The table lists formation energy, mean nearest-neighbour distance, density and minimum direct gap for 11 crystals that contain lead, calculated at the PBEsol level with VASP.

```
crystal,structure,formation energy (eV/atom),mean nearest-neighbour distance (Å),density (g/cm³),minimum direct gap (eV)
Ag3PbP7,P2_1/m,-0.0250,2.3065,5.621,0.448
Sn2Pb8Te5Se5,Cm,-0.4232,3.0750,7.996,0.224
Zn3Pb3Se5S,P3m1,-0.4622,2.5931,6.139,0.744
PbPS3,P2_1/c,-0.4641,2.2185,4.883,2.269
Zn3Pb2SeS4,Imm2,-0.5285,2.4865,5.476,1.153
MgPbSe2,R3m,-0.7127,2.6596,5.116,1.588
ZrPb2O6,P-3m1,-1.7194,2.2332,9.196,0.611
HfSnPb2O6,Fm-3m,-2.0670,2.2128,9.806,2.538
ZrTi2Pb3O9,Cm,-2.4633,2.0154,8.038,2.498
CaTi2PbO6,Imm2,-2.8245,2.0253,6.267,1.963
CaZrHfPbO6,I-4,-3.0099,2.1612,7.660,3.334
```

- Where the formation energy is higher, the mean nearest-neighbour distance is usually larger too.
- Counter to this, the mean nearest-neighbour distance of Ag3PbP7 (2.3065 Å) is smaller than that of MgPbSe2 (2.6596 Å), although Ag3PbP7 has the higher formation energy (−0.0250 eV/atom against −0.7127 eV/atom).
- The mean nearest-neighbour distance is largest for Sn2Pb8Te5Se5, at 3.0750 Å, and smallest for ZrTi2Pb3O9, at 2.0154 Å.